Net spin moments per atom of crystals that contain manganese

The table lists the net spin moments per atom of 20 crystals that contain manganese, calculated with r2SCAN in the unnamed code. The structures were not relaxed with the method used here but were obtained earlier with PBEsol. The mean atomic masses are determined by the formulas, not by the calculations.

```
crystal     structure  mean atomic mass (u)  net moment per atom (μB)
EuMnCoAs2       I-4m2                 83.14                     2.185
MnCo2Ni          P3m1                 57.87                     1.861
Mn2Fe3           Fmmm                 55.48                     1.750
Mn3BN3         P4/mmm                 31.09                     1.534
MnFeNi3Pd3       Pmmm                 75.77                     1.288
MgMnSeS           R3m                 47.57                     1.250
Y2MnCo2Ni        Pmma                 68.22                     0.801
ZrMn2        P6_3/mmc                 67.03                     0.677
ScMnNi2P2      Pmc2_1                 46.54                     0.659
MnIrGe2        P6/mmm                 98.10                     0.504
MnFeP2             Cc                 43.18                     0.500
MnIr3Si4           R3                 92.99                     0.267
MnCrIr6Si8         R3                 92.81                     0.201
Mn2FeAgO6          R3                 36.96                     0.100
MnMoB4           Pmmm                 32.35                     0.000
Mn2ZnPd        P4/mmm                 70.42                     0.000
Nd2MnO4          Fmmm                 58.20                     0.000
Mn2PCl             Cm                 44.08                     0.000
MnPd2            Pnma                 89.26                     0.000
MnNi3O4          P2/m                 36.88                     0.000
```

Although the mean atomic mass of MnCo2Ni (57.87 u) is close to that of Nd2MnO4 (58.20 u), the net spin moment per atom of MnCo2Ni is 1.861 μB, clearly different from the 0.000 μB of Nd2MnO4. Here the mean atomic mass and the net spin moment per atom do not vary together in any recognizable way. Averaged over the 3 crystals that contain cobalt, the net spin moment per atom is 1.616 μB, compared with 0.514 μB for the rest.